We ran PBE in Quantum ESPRESSO 7.5 on 9 crystals that contain gallium. What came out is the formation energy and band gap you see in the table. The mean atomic mass isn't a calculated result. It follows straight from the formula.

```
crystal      structure  formation energy (eV/atom)  mean atomic mass (u)  band gap (eV)
YAlGa2N4          Cmm2                     -0.8309                    39          1.589
Al3Ga3AsP5        Pmm2                     -0.5058                    43          1.421
Na2GaCoO4        P-3m1                     -1.5044                    30          1.094
Ga3AsP2           P3m1                     -0.3918                    58          0.941
GaInAsP         Pmn2_1                     -0.2983                    73          0.268
Al3Ga4As4N3        R3m                     -0.2313                    50          0.000
Ga3Sb2N           P3m1                      0.1723                    78          0.000
GaIn3Sb4            Pm                     -0.1121                   113          0.000
Ga4In2As3N3         Cm                     -0.0720                    65          0.000
```

The band gap and the formation energy mostly pull in opposite directions. The crystals with the larger band gap tend to have the lower formation energy. Here's an exception. The band gap of YAlGa2N4, 1.589 eV, is larger than the 1.094 eV of Na2GaCoO4. Even so, the formation energy of YAlGa2N4 is higher: -0.8309 eV/atom, where Na2GaCoO4 has -1.5044 eV/atom. Now group them. Crystals that contain indium: 3 of them, mean band gap 0.089 eV. All the others: mean band gap 0.841 eV.